**Crystals of space group R-3c that contain selenium: transverse speed of sound, lattice parameter c and elastic constant C12**

Calculations with PET-OMAD-S in UPET gave the transverse speed of sound, lattice parameter c and elastic constant C12 of the 6 crystals of space group R-3c that contain selenium in this table. The mean atomic mass follows directly from the formula and is not a calculated value.

```
crystal  transverse speed of sound (km/s)  c (Å)  mean atomic mass (u)  C12 (GPa)
Ga2Se3                                1.7  17.54                    75         69
In2Se3                                1.7  18.52                    93         58
Al2Se3                                2.9  17.23                    58         56
Y2Se3                                 2.1  19.19                    83         54
LuBSe3                                1.9  20.35                    85         51
Sc2Se3                                2.6  18.36                    65         46
```

Where the mean atomic mass is higher, the transverse speed of sound tends to be lower. An exception: LuBSe3 has a higher mean atomic mass than Ga2Se3 (85 u against 75 u), and still its transverse speed of sound of 1.9 km/s is higher than that of Ga2Se3, 1.7 km/s.